Table of surface energy and mean nearest-neighbour distance for films that contain silicon

The table below lists 14 films that contain silicon with their surface energy and mean nearest-neighbour distance, all calculated with MACE-MPA-0 in MACE.

\begin{tabular}{lrrrr}
\hline
crystal & crystal structure & film & surface energy (J/m²) & mean nearest-neighbour distance (Å) \\
\hline
MnAlCoSi(110) & F-43m & 7.9 Å & 1.552 & 2.40 \\
Li2Si(11-20) & R-3m & 8.6 Å & 0.592 & 2.46 \\
MoSiGe(110) & C2/m & 12.0 Å & 1.857 & 2.58 \\
PtIrSi2(001) & P2\_1/m & 12.2 Å & 1.655 & 2.42 \\
VW2Si6(001) & Immm & 4.8 Å & 2.364 & 2.50 \\
TiTaSiGe(100) & Pmmn & 3.6 Å & 1.748 & 2.64 \\
Ge2SiN4(010) & P2\_1/m & 4.6 Å & 1.971 & 1.74 \\
PdSi(100) & Pnma & 11.1 Å & 1.486 & 2.45 \\
NiSi(100) & Pnma & 5.0 Å & 1.994 & 2.28 \\
TiSi(010) & Pnma & 5.4 Å & 1.910 & 2.45 \\
MgSiN2(100) & Pna2\_1 & 13.2 Å & 2.030 & 1.80 \\
TaWSi4(100) & C2/m & 16.0 Å & 1.958 & 2.60 \\
SnSiO4(100) & I-4 & 7.9 Å & 0.389 & 1.69 \\
Pd5PtSi3(010) & Amm2 & 5.6 Å & 1.410 & 2.41 \\
\hline
\end{tabular}

If we compare the surface energy with the mean nearest-neighbour distance, no consistent pattern appears for these crystals. Although NiSi(100) and MgSiN2(100) share nearly the same surface energy, 1.994 J/m² and 2.030 J/m², they differ clearly in mean nearest-neighbour distance, which is 2.28 Å for NiSi(100) and 1.80 Å for MgSiN2(100). The highest surface energy in the table belongs to VW2Si6(001) (2.364 J/m²). The lowest surface energy belongs to SnSiO4(100) (0.389 J/m²).